Computed maximum atomic spin moment and work function, films with (100) faces that contain oxygen

Below are 12 films with (100) faces that contain oxygen with their maximum atomic spin moment and work function, all calculated with PBEsol using the unnamed code.

| crystal | crystal structure | film | max. spin moment of an atom (μB) | work function (eV) |
|---|---|---|---|---|
| Ti2Nb2SO7(100) | – | 13 Å, S at the surface | 0.1 | 5.4 |
| CaRuO3(100) | Pnma | 11.1 Å | 0.8 | 4.6 |
| VWO4(100) | Cmmm | 6.6 Å | 0.9 | 4.6 |
| VO2(100) | Pnma | 9.3 Å | 1.0 | 5.6 |
| V5S2O8(100) | – | 11 Å, S at the surface | 1.0 | 5.8 |
| HfVO4(100) | P2_1 | 14.4 Å | 1.0 | 5.1 |
| NbVO4(100) | Imm2 | 7.9 Å | 1.3 | 4.1 |
| Mg4NiO5(100) | C2/m | 8.6 Å | 1.5 | 4.2 |
| Ba2CoAg2Se2O2(100) | I4/mmm | 8.1 Å | 2.1 | 3.7 |
| Li4VFeO4F2(100) | – | 9 Å, Fe at the surface | 2.4 | 4.2 |
| Sr2Fe2Se2OF2(100) | I4/mmm | 6.0 Å | 3.1 | 3.8 |
| Sr2FeCuSO3(100) | P4/nmm | 7.7 Å | 3.5 | 3.6 |

Crystals with a larger maximum atomic spin moment mostly have a smaller work function. Compare VO2(100) and CaRuO3(100): VO2(100) has the larger maximum atomic spin moment (1.0 μB, 0.8 μB), but the larger work function (5.6 eV, 4.6 eV).